Here are 18 point defects in crystals that contain oxygen. The columns show defect formation energy and maximum shift of a host atom. These are calculated values. The method is PBEsol, and the program is VASP.

| crystal | crystal structure | defect | defect formation energy (eV) | max. shift of a host atom (Å) |
|---|---|---|---|---|
| WMoO6 | P4cc | W vacancy, cell of 31 atoms | 18.5 | 0.20 |
| Ba2HfTiO6 | Amm2 | Ba vacancy, cell of 29 atoms | 8.9 | 0.10 |
| BaTiO3 | P4mm | Ba vacancy, −1% biaxial strain in the (001) plane, cell of 29 atoms | 8.9 | 0.08 |
| ZrHfO4 | P2_1/m | O vacancy (site 2 of 4), cell of 23 atoms | 6.0 | 0.15 |
| Mg3ZnO4 | Pm-3m | O vacancy (next to 4 Mg and 2 Zn), cell of 31 atoms | 5.7 | 0.23 |
| ZrHfTi2O8 | I-4 | O vacancy (site 1 of 2), cell of 23 atoms | 5.6 | 0.19 |
| K2TaNbO6 | Fm-3m | K vacancy, cell of 39 atoms | 4.4 | 0.11 |
| Zn2GeSnO6 | R3 | Zn-on-Ge antisite, cell of 40 atoms | 4.3 | 0.18 |
| AlGaO3 | R3c | Ga-on-Al antisite, cell of 40 atoms | 3.1 | 0.06 |
| PtO2 | Pnnm | O vacancy, cell of 23 atoms | 2.7 | 0.09 |
| BaTaSbO6 | P312 | Sb interstitial, cell of 28 atoms | 2.6 | 2.03 |
| IrSnO4 | I4_1md | O interstitial, cell of 25 atoms | 2.4 | 0.66 |
| LaCuSO | P4/nmm | H interstitial, +1% biaxial strain in the (001) plane, cell of 33 atoms | 2.1 | 0.35 |
| BaRuO3 | P6_3/mmc | Ru vacancy, cell of 39 atoms | 1.9 | 0.38 |
| Ba3Zr2O7 | I4/mmm | H interstitial, cell of 25 atoms | 1.6 | 0.23 |
| PbGeO3 | C2/m | Ne interstitial, cell of 31 atoms | 1.5 | 1.73 |
| VGaHg4O8 | F222 | Cu interstitial, cell of 29 atoms | 0.7 | 0.60 |
| LiTa2AgO6 | R3 | Ta-on-Ag antisite, cell of 40 atoms | −0.2 | 0.40 |

The Sb interstitial in BaTaSbO6 has the largest maximum shift of a host atom in the table, at 2.03 Å. The Ga-on-Al antisite in AlGaO3 has the smallest, at 0.06 Å. The maximum shift of a host atom tends to go against the defect formation energy. Crystals whose defect formation energy is higher mostly have a maximum shift of a host atom that is smaller. Not every pair fits. The W vacancy in WMoO6 has the higher defect formation energy, 18.5 eV compared with 3.1 eV for the Ga-on-Al antisite in AlGaO3. Its maximum shift of a host atom, 0.20 Å, is larger than the 0.06 Å of the Ga-on-Al antisite in AlGaO3. The O vacancy in Mg3ZnO4 and the O vacancy in PtO2 likewise go against the tendency. The defect formation energy of the O vacancy in Mg3ZnO4 is 5.7 eV, and that of the O vacancy in PtO2 is 2.7 eV. The higher defect formation energy belongs to the O vacancy in Mg3ZnO4. Even so, the O vacancy in Mg3ZnO4 has the larger maximum shift of a host atom. Its value is 0.23 Å, compared with 0.09 Å for the O vacancy in PtO2. Group the crystals by whether they contain tantalum. The 3 that do average 0.85 Å in maximum shift of a host atom. The others average 0.35 Å. The defect energies are for neutral defects. The reference for exchanged atoms is the pure elements.